Below you'll find 9 point defects in crystals that contain phosphorus with their distance to the site's neighbours and change in volume per atom. These are calculated values. The method was PBEsol, run in VASP.

| crystal | crystal structure | defect | mean distance to neighbours (Å) | change in volume (%) |
|---|---|---|---|---|
| In4As3P | Amm2 | 25% Pb | 2.747 | 5.683 |
| GaTlAsP | R3m | 14.3% Pb | 2.737 | 3.221 |
| In3AsP2 | Pmm2 | Se-doped, cell of 24 atoms | 2.729 | 2.406 |
| RuP2 | Pnnm | 6.25% Ge | 2.427 | 1.099 |
| Ga2AsP | P-4m2 | 12.5% Se | 2.532 | 0.939 |
| AlBP2 | C2/m | 6.25% Ge | 2.034 | 0.181 |
| GaInAsP | Cm | Si-doped, cell of 24 atoms | 2.490 | -0.653 |
| Al2PN | R3m | Si-doped, cell of 28 atoms | 2.343 | -0.931 |
| GaAlP2 | P3m1 | C-doped, cell of 36 atoms | 1.996 | -2.974 |

The largest distance to the site's neighbours belongs to In4As3P with 25% Pb, with 2.747 Å. The smallest belongs to C-doped GaAlP2, with 1.996 Å. Crystals with a larger distance to the site's neighbours mostly have a larger change in volume per atom as well. It is a tendency, not a strict rule.

Against this, Ga2AsP with 12.5% Se has a larger distance to the site's neighbours than RuP2 with 6.25% Ge (2.532 Å against 2.427 Å). Its change in volume per atom, 0.939 %, is smaller than that of RuP2 with 6.25% Ge, 1.099 %. Averaged over the 3 crystals that contain aluminium, the distance to the site's neighbours is 2.124 Å. For the rest it is 2.610 Å.